### Table of effective electron masses for crystals that contain aluminium

Using CP2K with LDA, effective electron masses were computed for 11 crystals that contain aluminium, and these values make up the table below. Structural relaxation was not part of these runs: it had been done before with r2SCAN. Mean atomic masses need no calculation of this kind, since they follow from the formula.

| crystal | mean atomic mass (u) | electron mass (mₑ) |
|---|---|---|
| GaAlN2 (Cm) | 31 | 0.25 |
| Al3Ga3In2N8 (Pm) | 39 | 0.19 |
| Sc6AlGaN8 (C2) | 30 | 0.33 |
| ScAl2GaO6 (Pmma) | 26 | 0.46 |
| GaAlAs2 (Cm) | 62 | 0.07 |
| GaAlP2 (Cm) | 40 | 0.30 |
| ScAl2GaO6 (R3) | 26 | 0.45 |
| Al2AsN (Cm) | 36 | 0.20 |
| Al2Ga2InN5 (Imm2) | 38 | 0.20 |
| GaAlSb2 (Cm) | 85 | 0.04 |
| Sc3Al3Ga2N8 (Cm) | 29 | 0.69 |

- As a rule, though not without exceptions, a larger effective electron mass goes with a lower mean atomic mass in this table.
- GaAlP2 runs against this trend. Its effective electron mass is larger than that of Al2AsN (0.30 mₑ against 0.20 mₑ), yet its mean atomic mass is higher (40 u against 36 u).
- Consider the series GaAlN2 0.25 mₑ, GaAlP2 0.30 mₑ, GaAlAs2 0.07 mₑ, GaAlSb2 0.04 mₑ. One element moves down its group at each step, yet the effective electron mass does not change in one direction throughout.
- At the top of the range stands Sc3Al3Ga2N8, with an effective electron mass of 0.69 mₑ. At the bottom stands GaAlSb2, with 0.04 mₑ.